Consider the following 15 crystals that contain indium. Their band gaps were calculated using Quantum ESPRESSO 7.5 at the revPBE level, and the results are given in the table. All geometries were taken from earlier relaxations with PBEsol. The mean atomic mass is simply worked out from the formula, and so stands apart from the calculated values.

```
crystal,structure,band gap (eV),mean atomic mass (u)
Y2Sc4GaInN8,Pm,0.71,40.89
InSn3,Fm-3m,0.00,117.74
AlInSbAs,Pmm2,0.28,84.62
AlInSbP,Pmm2,0.36,73.63
ScInO3,C2/m,3.09,41.55
InSn,R-3m,0.00,116.76
Sc3In2N5,I4/mmm,0.48,43.45
InCuO2,P6_3/mmc,0.43,52.59
AlInSbN,Pmm2,0.00,69.39
In2CdSnO6,P-6m2,0.00,55.68
InSn,NiAs type,0.00,116.76
Al4GaIn3O12,R3,2.87,35.70
InAgO3,R3m,0.00,54.14
YAl2InN4,Pmm2,1.34,39.21
InSn,CsCl type,0.00,116.76
```

As a general tendency, where the band gap is larger, the mean atomic mass is lower. This does not hold for every pair. Although the band gap of AlInSbAs (0.28 eV) is larger than that of InAgO3 (0.00 eV), the mean atomic mass of AlInSbAs is higher: 84.62 u against 54.14 u.